The table lists the volume per atom and band gap of 15 crystals that contain nitrogen, calculated with MS2 in GPAW.

```
crystal       structure  volume per atom (Å³)  band gap (eV)
InN         zinc blende                  15.5          0.000
Ga3In3As5N           Pm                  23.1          0.000
InN             WC type                  13.0          0.000
Ti3CN2            P-3m1                   9.7          0.000
NbN             WC type                  10.7          0.000
ScN           rock salt                  11.4          0.271
ScInN2           P4/mmm                  12.0          0.650
InBN2             P-4m2                   9.9          0.909
GaAlN2           P4/mmm                   9.0          1.329
BN            rock salt                   5.3          1.503
GaN         zinc blende                  11.8          1.597
BC2N             P222_1                   5.8          2.714
GaBN2              P3m1                   8.8          3.130
AlN         zinc blende                  10.5          3.633
BN          zinc blende                   5.8          4.965
```

Of the crystals in the table, Ga3In3As5N had the largest volume per atom (23.1 Å³) and BN (rock salt) the smallest volume per atom (5.3 Å³). Crystals with a larger volume per atom generally had a smaller band gap, although the trend was not strict.

Compared with Ti3CN2, GaN had a larger volume per atom (11.8 Å³ against 9.7 Å³) but a larger band gap (1.597 eV against 0.000 eV), contrary to the trend. Although the volume per atom of NbN (10.7 Å³) was close to that of AlN (10.5 Å³), the band gap differed markedly, at 0.000 eV against 3.633 eV. The volume per atom rose steadily down the group, as shown by the series BN (zinc blende) 5.8 Å³, AlN 10.5 Å³, GaN 11.8 Å³, InN (zinc blende) 15.5 Å³.